**Crystals of three elements: effective hole mass and minimum direct gap**

Here 12 crystals of three elements are compared by their effective hole mass and minimum direct gap, each value calculated with revPBE as implemented in VASP. Structural relaxation was not part of these runs: it had been done before with PBE.

```
crystal	hole mass (mₑ)	minimum direct gap (eV)
Sc2GaH9 (P-3m1)	0.7	2.453
Al5AsP4 (I-4)	0.3	2.040
Li7InO4 (C2/m)	3.1	1.334
Y2GaH9 (P-3m1)	0.6	2.688
GaBiO3 (R-3c)	1.0	2.525
YGaO3 (R-3c)	1.2	3.806
SiSn3O8 (P3m1)	3.1	1.831
SiGe3O8 (P3m1)	2.1	2.942
InCu7O4 (C2/m)	1.5	0.683
SiC3O8 (P3m1)	1.5	2.132
Zr3HfS8 (Pmm2)	0.4	0.992
Ge5Te4S (Cm)	0.3	0.660
```

The 7 crystals that contain oxygen have a mean effective hole mass of 1.9 mₑ. The others average 0.5 mₑ. No clear connection between minimum direct gap and effective hole mass can be read from these values.